## Calculated values of density of states near the Fermi level and change in volume per atom across point defects in crystals that contain niobium

This table summarises the density of states near the Fermi level and change in volume per atom of 9 point defects in crystals that contain niobium. Each value comes from an r2SCAN calculation run in the unnamed code.

\begin{tabular}{lrrrr}
\hline
crystal & crystal structure & defect & DOS within 0.4 eV of the Fermi level (states/eV per atom) & change in volume (\%) \\
\hline
NbN & WC type & 5.56\% Zn & 0.22 & -0.3 \\
Nb2AlC & P6\_3/mmc & Mo-doped, cell of 32 atoms & 0.35 & -0.6 \\
HfNb3Mo2N6 & P3m1 & 16.7\% O & 0.41 & 3.4 \\
NbAl5Ni2 & I4/mmm & Fe-doped, cell of 32 atoms & 0.29 & -0.2 \\
Nb3S4 & P6\_3/m & V-doped, cell of 28 atoms & 0.43 & -1.1 \\
NbAu2 & P6/mmm & Zr-doped, cell of 27 atoms & 0.33 & 0.7 \\
Ti3NbAl2N2 & P3m1 & Bi-doped, cell of 32 atoms & 0.41 & 3.9 \\
NbMoN2 & Pmm2 & 12.5\% C & 0.32 & 0.4 \\
Ti3Nb2CN4 & Cm & 25\% Ta & 0.38 & -0.1 \\
\hline
\end{tabular}

Sorting by density of states near the Fermi level does not bring the change in volume per atom into any recognisable order. At 0.43 states/eV per atom, the density of states near the Fermi level of V-doped Nb3S4 is the highest in the set. At the other end, NbN with 5.56% Zn has a density of states near the Fermi level of 0.22 states/eV per atom.